# Table of electron affinity, band gap and ionisation energy for films with (010) faces

Listed here are 8 films with (010) faces together with their electron affinity, band gap and ionisation energy, each obtained from a PBEsol calculation in GPAW. The calculations start from structures that had been relaxed beforehand with HSE06.

| crystal | crystal structure | film | electron affinity (eV) | band gap (eV) | ionisation energy (eV) |
|---|---|---|---|---|---|
| TaGaO4(010) | P2/c | 16.7 Å | 4.4 | 3.100 | 7.5 |
| GaHO2(010) | Pnma | 5.9 Å | 4.4 | 2.965 | 7.4 |
| Al4GaAsP4(010) | Cm | 3.9 Å | 3.6 | 2.139 | 5.8 |
| NbAlO4(010) | P2_12_12 | 9.9 Å | 4.4 | 2.188 | 6.6 |
| Ga2In2Te5S(010) | Cm | 4.2 Å | 4.1 | 1.236 | 5.4 |
| Sr2MgSb2(010) | Cmc2_1 | 8.8 Å | 2.3 | 0.844 | 3.1 |
| Ba2SrS3(010) | Immm | 9.3 Å | 2.3 | 2.095 | 4.4 |
| BaMgF4(010) | Cmc2_1 | 21.9 Å | 1.5 | 6.423 | 7.9 |

The ionisation energy and the band gap tend to rise together: a higher ionisation energy usually comes with a larger band gap. For Ga2In2Te5S(010) (ionisation energy 5.4 eV, band gap 1.236 eV) and Ba2SrS3(010) (ionisation energy 4.4 eV, band gap 2.095 eV), the tendency fails: the higher ionisation energy belongs to Ga2In2Te5S(010), yet its band gap is smaller. The band gap is largest for BaMgF4(010) and smallest for Sr2MgSb2(010), with values of 6.423 eV and 0.844 eV.